## Results for crystals of space group P6/mmm that contain carbon: elastic constant C44 and lattice parameter c

Here we turn to 8 crystals of space group P6/mmm that contain carbon. Their elastic constant C44 and lattice parameter c, as listed in the table, come from calculations with PET-OMat-S performed in UPET 0.3.1. As for the mean atomic mass, it follows from the formula alone and is not a product of the calculations.

| crystal | C44 (GPa) | mean atomic mass (u) | c (Å) |
|---|---|---|---|
| PrMn3C2 | 124.27 | 54.96 | 2.8914 |
| PrRu3C2 | 100.45 | 78.02 | 2.9229 |
| PrCu3C2 | 21.18 | 59.26 | 3.1257 |
| PrRh3C2 | 81.26 | 78.94 | 3.1388 |
| ScZn3C2 | 36.09 | 44.19 | 3.2795 |
| LaZn3C2 | 34.46 | 59.85 | 3.3542 |
| YZn3C2 | 23.73 | 51.51 | 3.3658 |
| YC2 | 167.18 | 37.64 | 3.9443 |

Of the crystals listed, YC2 has the highest elastic constant C44, at 167.18 GPa, and PrCu3C2 the lowest, at 21.18 GPa. Across these crystals, elastic constant C44 and mean atomic mass appear to vary independently of one another.